We ran r2SCAN calculations in VASP 6.6.1 for 8 fluorine vacancies in crystals that contain fluorine. The table shows the resulting outward shift of the neighbours and maximum atomic spin moment.

```
crystal  crystal structure                                     defect  mean outward shift of neighbours (Å)  max. spin moment of an atom (μB)
InBF4                 Pnma  F vacancy (site 2 of 3), cell of 23 atoms                                −0.386                              0.21
CaCrF4              I4/mcm                F vacancy, cell of 23 atoms                                −0.130                              4.17
PbF2                  Pnma  F vacancy (3-fold site), cell of 23 atoms                                −0.076                              0.18
AgAuF4              I4/mcm                F vacancy, cell of 23 atoms                                −0.061                              0.48
AlF3             ReO3 type                F vacancy, cell of 31 atoms                                −0.029                              0.08
LiF              rock salt                F vacancy, cell of 31 atoms                                 0.030                              0.01
BaLiF3    cubic perovskite                F vacancy, cell of 39 atoms                                 0.068                              0.03
RbNaF2                R-3m                F vacancy, cell of 27 atoms                                 0.100                              0.03
```

The F vacancy in CaCrF4 has the largest maximum atomic spin moment, at 4.17 μB. The F vacancy in LiF has the smallest maximum atomic spin moment, at 0.01 μB. In most cases, the crystal with the larger maximum atomic spin moment has the smaller outward shift of the neighbours. The F vacancy in RbNaF2 and the F vacancy in LiF break the trend. With 0.03 μB, the maximum atomic spin moment of the F vacancy in RbNaF2 is larger than the 0.01 μB of the F vacancy in LiF. The outward shift of the neighbours of the F vacancy in RbNaF2 is larger, though: 0.100 Å against 0.030 Å.